**Calculated density and volume per atom of crystals of two elements**

For 8 crystals of two elements, density and volume per atom were computed with VASP 6.6.1 at the TPSS level and are collected below. Mean atomic masses follow directly from the chemical formulae and were not computed.

| crystal | structure | density (g/cm³) | mean atomic mass (u) | volume per atom (Å³) |
|---|---|---|---|---|
| SnTe | CsCl type | 7.3 | 123.2 | 28.1 |
| PbS | Cmcm | 7.6 | 119.6 | 26.2 |
| PtSe2 | CdI2 type | 9.0 | 117.7 | 21.8 |
| AgI | wurtzite | 5.3 | 117.4 | 36.5 |
| InSe | CsCl type | 6.9 | 96.9 | 23.3 |
| CdSe | zinc blende | 5.3 | 95.7 | 29.8 |
| BAs | zinc blende | 5.1 | 42.9 | 13.9 |
| CuO | zinc blende | 5.8 | 39.8 | 11.5 |

The data show a tendency for density to be higher where mean atomic mass is higher. Compared with PtSe2, SnTe has a higher mean atomic mass (123.2 u versus 117.7 u) and yet a lower density (7.3 g/cm³ versus 9.0 g/cm³). More room per atom explains why SnTe is less dense than PtSe2 although its atoms are heavier. Its volume per atom is 28.1 Å³, compared with 21.8 Å³, and density is mean atomic mass over volume per atom.